Listed are 8 crystals that contain lead together with their effective hole masses. The numbers come from calculations with LDA, run in VASP. The mean atomic mass column is derived from the formula and is not a computed property.

```
crystal,mean atomic mass (u),hole mass (mₑ)
RbPbI2Br (Pmmm),125,0.3
HfSnPb2O6 (P4/mmm),81,0.5
ZrTiPb2O6 (Amm2),65,0.5
Mg3Pb5Te6Se2 (Cm),127,0.6
ZrSnPb2O6 (Pmm2),72,0.6
TiPbBi2O6 (R3),77,0.9
Cs4GeSnPb2I12 (Pm),133,1.0
Mg2PbO4 (spinel),46,1.5
```

There is no clear trend linking the mean atomic mass to the effective hole mass in this set. Of all entries, Mg2PbO4 has the largest effective hole mass (1.5 mₑ) and RbPbI2Br has the smallest effective hole mass (0.3 mₑ).